# Calculated values of density of states near the Fermi level and volume per atom for crystals that contain hydrogen

For 9 crystals that contain hydrogen, the table gives the density of states near the Fermi level and volume per atom. The values come from calculations with LDA, carried out in the unnamed code. No calculation enters the mean atomic mass. It is derived from the formula of each crystal.

```
crystal   structure  DOS within 0.2 eV of the Fermi level (states/eV per atom)  volume per atom (Å³)  mean atomic mass (u)
LaH2       fluorite                                                      0.317                 14.31                  47.0
V2InCoH6       Amm2                                                      0.451                  7.33                  28.2
ZrH2       fluorite                                                      0.453                  8.85                  31.1
YTi2CoH6       Amm2                                                      0.473                  8.18                  25.0
YV2CoH6        Amm2                                                      0.500                  7.60                  25.6
ScV2CoH6       Amm2                                                      0.503                  7.04                  21.2
TiH2       fluorite                                                      0.557                  6.82                  16.6
YFe2CoH6       Amm2                                                      0.640                  6.97                  26.6
ErV2CoH6       Amm2                                                      1.405                  7.40                  33.4
```

Among these crystals, ErV2CoH6 reaches the highest density of states near the Fermi level. The crystal with the lowest density of states near the Fermi level is LaH2. As a rule, a higher density of states near the Fermi level goes with a smaller volume per atom, though the rule need not hold for every pair. Compare YTi2CoH6 with V2InCoH6. The density of states near the Fermi level is 0.473 states/eV per atom for YTi2CoH6 and 0.451 states/eV per atom for V2InCoH6. The volume per atom, however, is 8.18 Å³ for YTi2CoH6 and 7.33 Å³ for V2InCoH6, so it is larger for YTi2CoH6.